### Crystals that contain selenium compared by band gaps

Below are 10 crystals that contain selenium with their band gaps, as calculated using VASP 6.6.1 with r2SCAN. Before these calculations, all structures were relaxed using PBE. The column for mean atomic mass follows from each formula and is not an output of the calculations.

```
crystal               mean atomic mass (u)  band gap (eV)
Pd3Bi2Se2 (C2/m)                    127.88            0.0
Ba2Sn2Te3Se3 (P-6m2)                113.18            0.0
Sn2Pb2SeS3 (P4/mmm)                 103.37            0.0
Zr3Hf2Se10 (C2/m)                    94.69            0.0
BaZrSe3 (P6_3/mmc)                   93.09            0.0
HfTiSe4 (Pm)                         90.37            0.6
KSbSe2 (P2/c)                        79.70            1.4
Zn3HgSe2S2 (Pmm2)                    77.35            1.0
Y2MgSe4 (spinel)                     74.00            1.8
NaLaSeO (R3m)                        64.22            2.6
```

As a general tendency, a larger band gap goes with a lower mean atomic mass in this table. Compare KSbSe2 with Zn3HgSe2S2. The band gap of KSbSe2 is larger (1.4 eV against 1.0 eV), yet its mean atomic mass (79.70 u) is higher than that of Zn3HgSe2S2 (77.35 u).